Calculated with PET-OMat-S in UPET, the minimum optical phonon frequency and elastic constant C44 of 12 crystals that contain vanadium are collected in the table below.

```
crystal    structure  min. optical phonon at Γ (cm⁻¹)  C44 (GPa)
Li4VO4           I-4                           188.15       29.6
VMoN2           R-3m                            98.15      142.4
ScVInC         P-6m2                            55.99       58.5
CaV2As2        P-3m1                            97.84       44.4
VCo4Ni5       P4/mmm                            86.94      104.3
Na4VO4           I-4                           123.79       23.5
TaVC2         P4/mmm                           199.97      157.7
TiVMnRu         P4mm                           152.44       72.2
Zr2Ta2VN5      P-6m2                            71.20      142.3
Zr2V2SiGe       P4mm                           129.07       90.6
ScVB2O6          R-3                           208.24       70.0
HfVCN            R3m                           136.84      145.8
```

No clear relation between minimum optical phonon frequency and elastic constant C44 can be seen in this table.